**How crystals that contain tin differ in minimum optical phonon frequency, maximum zone-centre phonon frequency without LO shift and formation energy**

Calculations with MACE-MPA-0 in MACE give the minimum optical phonon frequency, maximum zone-centre phonon frequency without LO shift and formation energy of 17 crystals that contain tin, collected in the table below.

| crystal | structure | min. optical phonon at Γ (cm⁻¹) | max. phonon at Γ, no LO shift (cm⁻¹) | formation energy (eV/atom) |
|---|---|---|---|---|
| BaSrTiSnO6 | F-43m | -66 | 742.2 | -2.795 |
| TiSi2SnO8 | Cmmm | 156 | 850.4 | -2.545 |
| Li8SnPbO8 | Amm2 | 93 | 626.9 | -1.850 |
| Ga2Cd3SnO8 | Cm | 59 | 598.9 | -1.591 |
| Sc2SnPbO6 | P4/mmm | -286 | 660.0 | -1.416 |
| AuSn2SbO6 | Pmm2 | -191 | 715.9 | -1.163 |
| Zn2CdSnO4 | P4mm | -130 | 528.4 | -1.129 |
| BaSrSn2S6 | P-6m2 | -94 | 328.1 | -0.968 |
| La2AgAu4Sn | R-3m | 26 | 107.8 | -0.670 |
| CdSnSeS | R3m | 63 | 182.8 | -0.454 |
| Zn2SnSe3 | Immm | -83 | 141.8 | -0.394 |
| MgSnN2 | I-42d | 144 | 599.5 | -0.391 |
| HfSn3Te8 | R-3m | 25 | 146.4 | -0.323 |
| ZnCdSn2Sb4 | I-4 | 33 | 171.8 | -0.044 |
| InSn3 | I-42d | 16 | 124.7 | 0.030 |
| Zn3Ag3GeSn | Pm | 35 | 146.9 | 0.072 |
| VCr2Sn | Ama2 | -32 | 233.9 | 0.181 |

Looking at formation energy alone, VCr2Sn leads with 0.181 eV/atom, and BaSrTiSnO6 trails with -2.795 eV/atom. By and large, the higher the formation energy, the lower the maximum zone-centre phonon frequency without LO shift. The tendency has exceptions, among them VCr2Sn and La2AgAu4Sn. Although the formation energy of VCr2Sn is higher, at 0.181 eV/atom against -0.670 eV/atom, its maximum zone-centre phonon frequency without LO shift is higher: 233.9 cm⁻¹ against 107.8 cm⁻¹. The 7 crystals that contain oxygen have a mean formation energy of -1.784 eV/atom, the others one of -0.296 eV/atom. With a formation energy of -0.394 eV/atom against -0.391 eV/atom, Zn2SnSe3 and MgSnN2 are close in that respect. Their maximum zone-centre phonon frequencies without LO shift are not, at 141.8 cm⁻¹ and 599.5 cm⁻¹.

Where a frequency in this table carries a minus sign, it stands for an imaginary frequency. That is the signal that this arrangement of atoms is not a stable one.